In SIESTA, with PW91, the work function and net spin moment per atom were calculated for 11 films with (110) faces, and the table reports the results. All calculations start from structures previously relaxed with PBEsol.

| crystal | crystal structure | film | work function (eV) | net moment per atom (μB) |
|---|---|---|---|---|
| CoNiPt2(110) | Pmmm | 4.3 Å | 5.3 | 0.9 |
| MnRh2Ge(110) | Heusler | 6.4 Å | 4.4 | 1.1 |
| TiMnCo2(110) | – | 8 Å, Mn at the surface | 4.2 | 1.2 |
| InFeCo2(110) | Heusler | 8.3 Å | 4.4 | 1.3 |
| FeCoNi2(110) | Pmmm | 6.0 Å | 4.9 | 1.5 |
| FeNi(110) | P4/mmm | 10.5 Å | 4.4 | 1.7 |
| MnFeNiPd(110) | P4mm | 3.8 Å | 4.3 | 2.0 |
| MnRh(110) | CsCl type | 8.5 Å | 4.3 | 2.1 |
| Mn2CoNi(110) | P4/mmm | 8.1 Å | 4.4 | 2.1 |
| Fe2CoRh(110) | P4/mmm | 6.1 Å | 4.6 | 2.2 |
| Fe3Co(110) | P4/mmm | 5.9 Å | 4.6 | 2.4 |

For these crystals, knowing the work function says little about the net spin moment per atom. Among these crystals, Fe3Co(110) has the largest net spin moment per atom, at 2.4 μB, while CoNiPt2(110) has the smallest, at 0.9 μB.